Calculated with PBE in Quantum ESPRESSO, the band gap, density and volume per atom of 8 crystals of space group Pm that contain selenium are collected in the table below.

| crystal | band gap (eV) | density (g/cm³) | volume per atom (Å³) |
|---|---|---|---|
| Ga4TeSeS2 | 1.024 | 4.217 | 27.05 |
| Ge2TeSe | 0.167 | 5.572 | 26.21 |
| Cd5HgSe3S3 | 0.357 | 5.401 | 28.07 |
| CdHg5Se6 | 0.000 | 7.186 | 30.60 |
| Fe2SeS3 | 0.634 | 5.534 | 14.35 |
| Fe2Se3S | 0.397 | 6.630 | 15.89 |
| ZrHfTi2Se8 | 0.333 | 6.181 | 22.32 |
| Cd2Hg6Te6SeS | 0.000 | 6.899 | 34.67 |

Averaged over the 3 crystals that contain cadmium, the band gap is 0.119 eV. For the rest it is 0.511 eV. Crystals with a larger band gap mostly have a lower density. Not every pair follows this. For Fe2Se3S, the band gap is larger than for Ge2TeSe (0.397 eV against 0.167 eV), but the density is higher (6.630 g/cm³ against 5.572 g/cm³).

Band gaps calculated with PBE are usually smaller than measured ones.